Calculated values: substitution energy and maximum gap near the Fermi level of point defects in crystals that contain gallium

For 16 point defects in crystals that contain gallium I calculated substitution energy and maximum gap near the Fermi level with HSE06. The runs were done in the unnamed code, and the results are in the table.

```
crystal     crystal structure                      defect  substitution energy (eV)  max. gap near the Fermi level (eV)
Ga4CdSb4Se                R3m  Sn-doped, cell of 30 atoms                     1.105                               0.361
Ga4SnSb2Te              I-42m  As-doped, cell of 32 atoms                     0.583                               0.644
GaCd2AgTe4              I-42m  Ge-doped, cell of 32 atoms                     1.679                               0.646
Mg2GaCuSe4              I-42m  Cl-doped, cell of 40 atoms                     0.606                               1.148
GaAgTe2                 I-42d  In-doped, cell of 32 atoms                    −0.007                               1.158
SrGa2Te4                 Cccm  Ba-doped, cell of 28 atoms                    −0.406                               1.214
Ga2S3                    P6_1  As-doped, cell of 30 atoms                     1.956                               1.307
InGaZnO4                  R3m  Au-doped, cell of 28 atoms                     5.340                               1.533
Ga2Te5                   I4/m  Al-doped, cell of 56 atoms                    −0.363                               1.658
GaN                  wurtzite  Sb-doped, cell of 36 atoms                     5.023                               1.992
ZnGa2O4                spinel  Se-doped, cell of 28 atoms                     6.952                               2.038
Ga2TeSe2               I4_1md   P-doped, cell of 30 atoms                     2.026                               2.125
Ga2O3                    C2/m  Rh-doped, cell of 30 atoms                     2.537                               3.173
MgGa2SiN4               I-42m  Cd-doped, cell of 40 atoms                     4.418                               3.259
Ca2Ga2O5                 Ima2   S-doped, cell of 36 atoms                     3.894                               3.369
YGaO3                    Pnma  Se-doped, cell of 40 atoms                     5.952                               4.414
```

Sorting by substitution energy roughly sorts by maximum gap near the Fermi level as well, with a higher substitution energy usually meaning a larger maximum gap near the Fermi level. Sn-doped Ga4CdSb4Se and Ba-doped SrGa2Te4 do not fit the tendency. The substitution energy of Sn-doped Ga4CdSb4Se is higher (1.105 eV against −0.406 eV), while its maximum gap near the Fermi level is smaller (0.361 eV against 1.214 eV). Ge-doped GaCd2AgTe4 and Al-doped Ga2Te5 are another exception: Ge-doped GaCd2AgTe4 has the higher substitution energy (1.679 eV against −0.363 eV), yet its maximum gap near the Fermi level is smaller (0.646 eV against 1.658 eV). Maximum gap near the Fermi level ranges from 0.361 eV for Sn-doped Ga4CdSb4Se to 4.414 eV for Se-doped YGaO3. For the defects: neutral charge state, with the pure elements as the reservoir for exchanged atoms.